Here we look at 8 films that contain sulfur. Their ionisation energy and minimum direct gap were calculated with vdW-DF-C09 in SIESTA 5.4.2 and are given in the table. The geometries were not relaxed in this step, but earlier with PBEsol.

\begin{tabular}{lrrrr}
\hline
crystal & crystal structure & film & ionisation energy (eV) & minimum direct gap (eV) \\
\hline
RbInS2(110) & I-42d & 7.8 Å & 4.6 & 2.146 \\
MgZn4Se4S(11-20) & R3m & 4.0 Å & 6.1 & 2.872 \\
Pb5Te2Se2S(11-20) & R3m & 8.8 Å & 4.8 & 1.103 \\
Cd5Te2SeS2(11-20) & R3m & 4.3 Å & 5.6 & 2.263 \\
CuAgS(100) & Cmcm & 3.9 Å & 5.4 & 2.714 \\
KCSN(010) & Pbcm & 13.1 Å & 5.8 & 4.169 \\
Mg2Si2SO5(100) & – & 12 Å, S at the surface & 5.9 & 2.525 \\
CdPbSeS(11-20) & R3m & 6.1 Å & 5.2 & 2.139 \\
\hline
\end{tabular}

KCSN(010) has the largest minimum direct gap here, 4.169 eV, while Pb5Te2Se2S(11-20) has the smallest minimum direct gap, 1.103 eV. On the whole, the minimum direct gap goes up with the ionisation energy: where the ionisation energy is higher, the minimum direct gap tends to be larger too. Not every pair fits. MgZn4Se4S(11-20) has an ionisation energy of 6.1 eV and KCSN(010) one of 5.8 eV, so the ionisation energy of MgZn4Se4S(11-20) is higher, but the minimum direct gap of MgZn4Se4S(11-20) is smaller: 2.872 eV, compared with 4.169 eV for KCSN(010). Among the crystals that contain selenium, 4 in all, the mean minimum direct gap is 2.094 eV, while the remaining crystals average 2.888 eV.